# Density and volume per atom for a set of crystals that contain tantalum

The density and volume per atom of 10 crystals that contain tantalum were computed with VASP 6.6.1, using PBE+D3(BJ), and are shown in the following table. The mean atomic mass is given by the formula of each crystal and was not computed.

\begin{tabular}{lrrrr}
\hline
crystal & structure & mean atomic mass (u) & density (g/cm³) & volume per atom (Å³) \\
\hline
LiTaO3 & R3c & 47.2 & 7.4 & 10.5 \\
TaCuF3 & cubic perovskite & 60.3 & 6.9 & 14.6 \\
Ta3N4 & P-3m1 & 85.6 & 11.9 & 11.9 \\
TaN & wurtzite & 97.5 & 12.6 & 12.9 \\
Ta2C & CdI2 type & 124.6 & 15.2 & 13.6 \\
Ta2N & P-31m & 125.3 & 15.8 & 13.2 \\
Ta2N & CdI2 type & 125.3 & 15.7 & 13.3 \\
TaRu & P4/mmm & 141.0 & 15.0 & 15.6 \\
TaRu & CsCl type & 141.0 & 15.0 & 15.6 \\
TaIrTe4 & Pmn2\_1 & 147.3 & 9.7 & 25.2 \\
\hline
\end{tabular}

The volume per atom ranges from 10.5 Å³ for LiTaO3 to 25.2 Å³ for TaIrTe4. On the whole, a larger volume per atom goes together with a higher mean atomic mass in this table. The tendency does not hold for TaCuF3 and Ta2N (P-31m). With 14.6 Å³ against 13.2 Å³, TaCuF3 has the larger volume per atom, but with 60.3 u against 125.3 u, its mean atomic mass is lower.